### Data set of density, elastic constant C11, bulk modulus and elastic constant C33 for crystals that contain vanadium

This data set lists the density, elastic constant C11, bulk modulus and elastic constant C33 of 13 crystals that contain vanadium, all calculated with SevenNet-0 in SevenNet.

| crystal | density (g/cm³) | C11 (GPa) | bulk modulus (GPa) | C33 (GPa) |
|---|---|---|---|---|
| TaVC2 (P4/mmm) | 10.4 | 454.9 | 328.2 | 783.6 |
| VMo2N3 (P-6m2) | 8.1 | 431.6 | 303.8 | 729.8 |
| TaV2Co6Ni3 (R-3m) | 9.8 | 317.9 | 222.0 | 359.7 |
| Nb2V3Mo (R-3m) | 7.7 | 243.8 | 196.1 | 260.8 |
| La2VAlO6 (P4/mmm) | 6.4 | 284.9 | 166.5 | 284.0 |
| BaCaV2O6 (P4/mmm) | 5.1 | 171.3 | 146.5 | 232.7 |
| Ca2VFeO6 (P4/mmm) | 4.1 | 250.0 | 145.8 | 250.5 |
| VNi4Si10 (R-3m) | 4.6 | 171.6 | 140.2 | 195.3 |
| Sm2NbVO8 (I-4) | 6.0 | 192.4 | 124.0 | 175.3 |
| V3Ga3N8 (P-6) | 4.2 | 139.8 | 116.8 | 211.3 |
| Ti2V (P-6m2) | 5.1 | 151.7 | 113.7 | 145.9 |
| VAlBi (P3_112) | 8.2 | 75.2 | 65.5 | 123.7 |
| Cs2CaV4O12 (P4/mmm) | 3.3 | 88.6 | 44.0 | 70.8 |

- There is a tendency, with some exceptions, for the elastic constant C33 to be higher in crystals where the bulk modulus is higher.
- Compare Nb2V3Mo with La2VAlO6. Although Nb2V3Mo has the higher bulk modulus (196.1 GPa, against 166.5 GPa for La2VAlO6), its elastic constant C33 of 260.8 GPa is lower than the 284.0 GPa of La2VAlO6.
- The highest elastic constant C33 in the table belongs to TaVC2, at 783.6 GPa. The lowest belongs to Cs2CaV4O12, at 70.8 GPa.